For 6 crystals that contain neodymium we have calculated the formation energy, net spin moment per atom outside the frozen 4f shells and volume per atom with PBE+U, using VASP, and the results are collected in the following table. The mean atomic mass listed in the table follows from the formula of each crystal and does not depend on the calculations.

| crystal | structure | mean atomic mass (u) | formation energy (eV/atom) | net moment per atom, without frozen 4f (μB) | volume per atom (Å³) |
|---|---|---|---|---|---|
| Nd2Gd3Sb3 | P6_3/mcm | 140.7 | -0.930 | 0.0 | 29.7 |
| Nd2CrSbO6 | I4mm | 55.8 | -2.684 | 0.3 | 15.1 |
| NdGd3V4O16 | C222 | 44.8 | -3.175 | 0.9 | 14.5 |
| SrNdCo4O7 | C2 | 44.6 | -2.041 | 0.0 | 13.9 |
| Sr3NdMn2O8 | Amm2 | 46.1 | -2.876 | 0.5 | 13.5 |
| NdCrTeO6 | P-31c | 46.6 | -2.517 | 0.3 | 13.4 |

We can see a general tendency here: where the net spin moment per atom outside the frozen 4f shells is larger, the formation energy is mostly lower.